Calculated density and transverse speed of sound are given for 14 crystals of space group R-3. The calculations were done with SevenNet-0 in SevenNet 0.13.0. The mean atomic mass is not a result of the calculations. It follows from the formula.

```
crystal    density (g/cm³)  mean atomic mass (u)  transverse speed of sound (km/s)
Al2O3                3.692                 20.39                               5.7
Li2NbVO6             4.089                 25.37                               4.2
YAlO3                4.692                 32.78                               3.7
Ga2O3                5.903                 37.49                               3.5
MgCuO3               4.515                 27.17                               3.3
ZrNiO3               5.584                 39.58                               3.2
SiPbB2O6             5.462                 35.29                               3.2
GePbB2O6             5.781                 39.74                               2.9
La2ScAlO6            6.012                 44.58                               2.8
SnPbB2O6             5.902                 44.35                               2.6
NbCo10Mo             9.219                 64.85                               2.4
NaPF6                2.544                 20.99                               1.9
SnPb6Se7             7.618                136.76                               1.5
RbAuC2N2             3.355                 55.75                               0.9
```

At the top of the range in transverse speed of sound stands Al2O3, with 5.7 km/s. At the bottom stands RbAuC2N2, with 0.9 km/s. A tendency is seen between mean atomic mass and transverse speed of sound. Where the mean atomic mass is higher, the transverse speed of sound is mostly lower. Against this tendency, the transverse speed of sound of ZrNiO3 (3.2 km/s) is higher than that of NaPF6 (1.9 km/s), although ZrNiO3 has a higher mean atomic mass (39.58 u against 20.99 u).